Below are 12 crystals that contain aluminium with their volume per atom, elastic constant C12 and elastic constant C33. Each value was calculated in UPET with PET-OMat-S.

| crystal | volume per atom (Å³) | C12 (GPa) | C33 (GPa) |
|---|---|---|---|
| AlB4PN4 (R3m) | 8.0 | 135 | 653 |
| MnAl2Ni3 (P4/mmm) | 12.1 | 145 | 181 |
| Hf3Al2W3C4 (P3m1) | 13.6 | 107 | 303 |
| NbAlNiCu (P4mm) | 13.6 | 125 | 200 |
| Al2CuIr (P4mm) | 14.1 | 188 | 290 |
| Al2Fe6Si3Sn (P3m1) | 14.2 | 119 | 290 |
| AlPtIr (P3m1) | 14.7 | 152 | 424 |
| AlRuW (P-62m) | 14.9 | 163 | 205 |
| Al2Ga3BiAs4 (R3m) | 25.5 | 34 | 108 |
| Al3In3As5P (P3m1) | 25.9 | 40 | 121 |
| Al2CuAsTe2 (I-4m2) | 26.4 | 26 | 80 |
| TiAl2GaSb2As2 (P-4m2) | 27.2 | 28 | 71 |

Al2CuIr has the highest elastic constant C12 in the table, 188 GPa. Al2CuAsTe2 has the lowest elastic constant C12, 26 GPa. As a rule of thumb, a higher elastic constant C12 comes with a higher elastic constant C33 in this table. Some crystals do not follow it. The trend does not hold for MnAl2Ni3 and Hf3Al2W3C4. Elastic constant C12: 145 GPa for MnAl2Ni3, 107 GPa for Hf3Al2W3C4. Elastic constant C33: 181 GPa for MnAl2Ni3, 303 GPa for Hf3Al2W3C4. So MnAl2Ni3 has the higher elastic constant C12, but its elastic constant C33 is lower. This also happens for Al2CuIr and AlB4PN4. Al2CuIr has a higher elastic constant C12 than AlB4PN4 (188 GPa vs. 135 GPa). Its elastic constant C33 is still lower than that of AlB4PN4 (290 GPa vs. 653 GPa).